The table gives the minimum direct gap and formation energy calculated for 19 crystals of four elements. The calculations were performed with VASP at the LDA level.

| crystal | structure | minimum direct gap (eV) | formation energy (eV/atom) |
|---|---|---|---|
| GaBAsN | P-6m2 | 0.6 | 0.10 |
| Hf2SiSnO8 | Immm | 2.1 | -3.19 |
| LuYGaN3 | P3m1 | 1.7 | -1.52 |
| RbNaPb2F6 | P4/mmm | 3.3 | -2.49 |
| Mg4CdHgO6 | P2/m | 1.5 | -2.31 |
| GaIn2AsP2 | P3m1 | 0.4 | -0.25 |
| MgCdPI | P3m1 | 0.3 | -0.52 |
| Y2GaInS6 | P-6m2 | 0.4 | -1.36 |
| ZrHf2TiO8 | P-42m | 3.4 | -3.83 |
| Ca2ZrHfO6 | P4/mmm | 3.6 | -3.57 |
| Li2NbBiO6 | R3 | 1.7 | -2.17 |
| NbInPb2O6 | P4/mmm | 1.6 | -2.06 |
| BaTi2PbO6 | P4/mmm | 1.8 | -3.10 |
| SiGeSnN4 | P2_1/m | 1.9 | -0.55 |
| YScInN3 | C2/m | 0.9 | -1.43 |
| Mg3Cd4HgSe8 | Pm | 0.7 | -0.75 |
| Al4InBN6 | P3m1 | 1.4 | -1.19 |
| ScTaSn2O6 | P4/mmm | 1.5 | -2.59 |
| TaInPb2O6 | P4/mmm | 2.2 | -2.12 |

On the whole, crystals with a larger minimum direct gap are found to have a lower formation energy. This tendency does not hold for SiGeSnN4 and Mg4CdHgO6. Although SiGeSnN4 has the larger minimum direct gap of the two (1.9 eV against 1.5 eV), its formation energy, -0.55 eV/atom, is higher than that of Mg4CdHgO6, -2.31 eV/atom. The lowest formation energy is obtained for ZrHf2TiO8, with -3.83 eV/atom, and the highest for GaBAsN, with 0.10 eV/atom. A mean formation energy of -3.53 eV/atom is obtained for the 3 crystals that contain hafnium, and one of -1.52 eV/atom for the remaining crystals.